Calculated mean nearest-neighbour distance and surface energy of films that contain tungsten

This table records the mean nearest-neighbour distance and surface energy calculated for 10 films that contain tungsten. The unnamed code was used with r2SCAN+SOC throughout.

| crystal | crystal structure | film | mean nearest-neighbour distance (Å) | surface energy (J/m²) |
|---|---|---|---|---|
| WGe2(101) | I4/mmm | 6.1 Å | 2.6398 | 1.633 |
| Rh2WO6(001) | P4_2/mnm | 13.5 Å | 1.9251 | 1.646 |
| Nb2W(001) | I4/mmm | 4.9 Å | 2.7092 | 2.580 |
| Zr2WSi2(100) | P4/mbm | 6.7 Å | 2.5878 | 2.667 |
| Ta8W(100) | I4/mmm | 19.6 Å | 2.7791 | 2.711 |
| NbW(010) | Cmmm | 6.8 Å | 2.7493 | 2.938 |
| Ta3WMo2(110) | P4/mmm | 9.0 Å | 2.7287 | 2.954 |
| Ta4W(100) | I4/m | 3.6 Å | 2.6658 | 3.096 |
| W3Mo(010) | Cmmm | 4.5 Å | 2.5943 | 3.267 |
| WB3(10-10) | R-3m | 7.5 Å | 1.8169 | 3.688 |

The highest surface energy in the table, 3.688 J/m², was found for WB3(10-10). The lowest, 1.633 J/m², was found for WGe2(101). In this set of crystals, the surface energy gave no clear indication of the mean nearest-neighbour distance.